Calculated with PET-OMat-S in UPET, the density, elastic constant C13 and minimum optical phonon frequency of 15 crystals of space group P4/nmm are collected in the table below.

```
crystal    density (g/cm³)  C13 (GPa)  min. optical phonon at Γ (cm⁻¹)
NiIrAs               13.28      169.4                             69.8
TaRh                 14.43      164.8                            109.7
CrWN                 12.87      158.0                            103.7
NiMo                  9.62      153.2                             37.5
NiPtAs               12.57      153.2                             31.0
CoRuAs                9.81      144.6                            119.4
HfCoNiSi2             8.70      141.4                             87.4
ThPt2Ge2             13.15      130.1                             19.4
TiVSi                 4.85       84.0                            116.9
ZrTiGe                6.27       59.0                             99.8
ThSbTe                8.83       39.9                             53.9
InBi                  8.56       33.2                             30.8
HfBrCl                7.20       31.2                             96.0
CeMgBiSb              7.26       30.5                             51.2
ThPb2                11.36       22.7                             34.2
```

By and large, elastic constant C13 increases along with density across these crystals. One exception: ThPb2 has the higher density (11.36 g/cm³ against 4.85 g/cm³ for TiVSi), yet its elastic constant C13 (22.7 GPa) is lower than that of TiVSi (84.0 GPa). Splitting the table, the 4 crystals that contain nickel average 154.3 GPa in elastic constant C13, while the remaining ones average 81.6 GPa.